## Crystals of space group Immm that contain carbon: calculated shear modulus, lattice parameter b, lattice parameter a and transverse speed of sound

For 11 crystals of space group Immm that contain carbon, we calculated the shear modulus, lattice parameter b, lattice parameter a and transverse speed of sound using PET-OMat-S as implemented in UPET 0.3.1, and the results are collected here.

| crystal | shear modulus (GPa) | b (Å) | a (Å) | transverse speed of sound (km/s) |
|---|---|---|---|---|
| Ta3NiC4 | 143.33 | 4.4543 | 3.1940 | 3.33 |
| Ti2VCN2 | 169.31 | 4.1898 | 3.0097 | 5.58 |
| Hf3C2N | 178.61 | 4.6061 | 3.2637 | 3.71 |
| Ta6NbC7 | 176.29 | 4.4810 | 3.1690 | 3.64 |
| Zr3CN2 | 149.04 | 4.6296 | 3.2801 | 4.62 |
| Ti2VC3 | 181.89 | 4.2750 | 3.0187 | 5.92 |
| HfNb2C3 | 168.63 | 4.5480 | 3.2134 | 4.23 |
| Hf2NbC3 | 177.63 | 4.5919 | 3.2452 | 4.00 |
| Hf2TaC3 | 185.79 | 4.5823 | 3.2387 | 3.75 |
| V3CN2 | 142.85 | 4.1048 | 2.9281 | 4.88 |
| HfTi2C3 | 154.83 | 4.4632 | 3.1483 | 4.46 |

Among these crystals, Zr3CN2 has the largest lattice parameter a (3.2801 Å) and V3CN2 the smallest (2.9281 Å). As a general tendency, the lattice parameter a is larger in crystals whose lattice parameter b is larger. Ta6NbC7 and Ta3NiC4 go against this trend: Ta6NbC7 has the larger lattice parameter b of the two (4.4810 Å against 4.4543 Å), yet its lattice parameter a is smaller (3.1690 Å against 3.1940 Å). For the 3 crystals that contain vanadium, the lattice parameter a averages 2.9855 Å. The other crystals average 3.2191 Å.